The table holds calculated volume per atom and Drude plasma energy. It covers 12 crystals that contain rhodium. The calculations used PBEsol in GPAW.

```json
[
  {"crystal": "ScRh3B (Pm-3m)", "volume per atom (Å³)": 13.6, "Drude plasma energy (eV)": 3.760},
  {"crystal": "AgRhRu2 (P3m1)", "volume per atom (Å³)": 14.2, "Drude plasma energy (eV)": 6.707},
  {"crystal": "TiRh3 (Cu3Au type)", "volume per atom (Å³)": 13.8, "Drude plasma energy (eV)": 6.087},
  {"crystal": "PtRh (P-3m1)", "volume per atom (Å³)": 14.4, "Drude plasma energy (eV)": 7.042},
  {"crystal": "FeRh (CsCl type)", "volume per atom (Å³)": 13.2, "Drude plasma energy (eV)": 5.816},
  {"crystal": "HfAlCoRh (P4mm)", "volume per atom (Å³)": 14.3, "Drude plasma energy (eV)": 3.848},
  {"crystal": "LuRh3B (Pm-3m)", "volume per atom (Å³)": 14.1, "Drude plasma energy (eV)": 3.790},
  {"crystal": "Cu3Rh (Cmmm)", "volume per atom (Å³)": 12.1, "Drude plasma energy (eV)": 5.872},
  {"crystal": "RhIr (P4/mmm)", "volume per atom (Å³)": 13.8, "Drude plasma energy (eV)": 9.893},
  {"crystal": "RhIr3 (Cu3Au type)", "volume per atom (Å³)": 13.9, "Drude plasma energy (eV)": 9.941},
  {"crystal": "PtRh3 (Cu3Au type)", "volume per atom (Å³)": 14.0, "Drude plasma energy (eV)": 9.230},
  {"crystal": "Rh3Ir (Cu3Au type)", "volume per atom (Å³)": 13.7, "Drude plasma energy (eV)": 9.484}
]
```

There is no clear link between the volume per atom and the Drude plasma energy in these data. The largest volume per atom belongs to PtRh, at 14.4 Å³. The smallest volume per atom belongs to Cu3Rh, at 12.1 Å³.